Results for films with (11-20) faces: electron affinity and ionisation energy

The table below lists electron affinity and ionisation energy for 12 films with (11-20) faces. All values were calculated with PBE in GPAW with local orbitals.

| crystal | crystal structure | film | electron affinity (eV) | ionisation energy (eV) |
|---|---|---|---|---|
| TiS(11-20) | WC type | 6.5 Å | 3.82 | 3.8 |
| Si3Ge2SnC2(11-20) | P3m1 | 7.3 Å | 4.13 | 4.2 |
| SnPbTeS(11-20) | R3m | 4.4 Å | 3.28 | 4.6 |
| AgSbTeSe(11-20) | P3m1 | 6.4 Å | 4.42 | 4.6 |
| Si5Sn(11-20) | P3m1 | 8.0 Å, H-capped | 3.35 | 4.6 |
| InCuO2(11-20) | R-3m | 6.7 Å | 4.40 | 4.7 |
| GeSnTeS(11-20) | R3m | 6.3 Å | 3.95 | 4.7 |
| AlBN2(11-20) | R3m | 7.2 Å | 2.87 | 4.8 |
| Al2SbP(11-20) | R3m | 8.3 Å | 4.01 | 5.0 |
| BP(11-20) | R-3m | 9.7 Å | 4.75 | 5.1 |
| ScAgS2(11-20) | R3m | 7.5 Å | 4.03 | 5.8 |
| NaInF4(11-20) | R-3m | 7.8 Å | 4.10 | 8.1 |

- NaInF4(11-20) has the highest ionisation energy in the table, at 8.1 eV. TiS(11-20) has the lowest, at 3.8 eV.
- In this table the electron affinity and the ionisation energy show no clear relation.
- A similar electron affinity does not mean a similar ionisation energy. ScAgS2(11-20) and NaInF4(11-20) show 4.03 eV and 4.10 eV, but 5.8 eV and 8.1 eV.